Computed degree of spin polarisation near the Fermi level, Fermi velocity and density of states near the Fermi level of crystals that contain tin

For 9 crystals that contain tin, the table gives the degree of spin polarisation near the Fermi level, Fermi velocity and density of states near the Fermi level. The values come from calculations with r2SCAN, carried out in VASP 6.6.1. The calculations start from structures relaxed with another method, PBEsol. No calculation enters the mean atomic mass. It is derived from the formula of each crystal.

| crystal | structure | degree of spin polarisation (%) | mean atomic mass (u) | mean Fermi velocity (×10⁵ m/s) | DOS within 0.2 eV of the Fermi level (states/eV per atom) |
|---|---|---|---|---|---|
| ErCuSn | half-Heusler | 94.60 | 117 | 0.39 | 2.360 |
| MnNiRhSn | F-43m | 45.26 | 84 | 4.30 | 0.695 |
| TiSiSnC | Pmm2 | 33.65 | 52 | 3.71 | 0.426 |
| CoCu2Sn | P4mm | 31.34 | 76 | 4.43 | 0.525 |
| ErAuSn | half-Heusler | 95.64 | 161 | 0.40 | 2.501 |
| ErHgSn | half-Heusler | 81.06 | 162 | 1.27 | 2.804 |
| VRh2Sn | I4/mmm | 57.44 | 94 | 2.87 | 0.757 |
| HoAuSn | half-Heusler | 86.87 | 160 | 1.04 | 1.937 |
| Ni2ReSn | Heusler | 8.50 | 106 | 3.47 | 0.647 |

Crystals with a higher Fermi velocity tend to have a lower degree of spin polarisation near the Fermi level. The tendency does not hold for MnNiRhSn and Ni2ReSn. Although the Fermi velocity is higher for MnNiRhSn, at 4.30 ×10⁵ m/s compared with 3.47 ×10⁵ m/s, its degree of spin polarisation near the Fermi level of 45.26 % is higher than the 8.50 % of Ni2ReSn.